We calculate the formation energy and mean nearest-neighbour distance of 14 crystals that contain indium with MACE-MPA-0, using MACE, and collect the results in the table below.

```
crystal              formation energy (eV/atom)  mean nearest-neighbour distance (Å)
ZnIn4CdO8 (F-43m)                       -1.6305                               2.1546
Sc2GaInN4 (I4/mmm)                      -0.8598                               2.2027
Na7InO4 (Cmmm)                          -1.1148                               2.3360
AlGa2In2P5 (R3m)                        -0.3563                               2.4224
Al3In3AsP5 (Pmm2)                       -0.4110                               2.4457
In4Sb2PN (R3m)                           0.1164                               2.5282
Ga3In2As5 (Imm2)                        -0.2918                               2.5318
InNi2CuSb (P3m1)                        -0.1135                               2.5330
Al2In2Sb3As (Amm2)                      -0.1685                               2.6508
In4SbAs3 (I-42m)                        -0.2032                               2.7069
In2PTe (Imma)                           -0.0759                               2.7723
InAg2Sb (Pmma)                           0.0214                               2.8664
Ti12GaIn2Sn (P-6m2)                     -0.2170                               2.8691
In3Cu (P4/mmm)                           0.0636                               2.9512
```

In4Sb2PN has the highest formation energy in the table (0.1164 eV/atom), and ZnIn4CdO8 has the lowest formation energy (-1.6305 eV/atom). In most cases, the crystal with the larger mean nearest-neighbour distance also has the higher formation energy. Compared with In4Sb2PN, Ti12GaIn2Sn has a larger mean nearest-neighbour distance (2.8691 Å against 2.5282 Å) but a lower formation energy (-0.2170 eV/atom against 0.1164 eV/atom), contrary to the trend.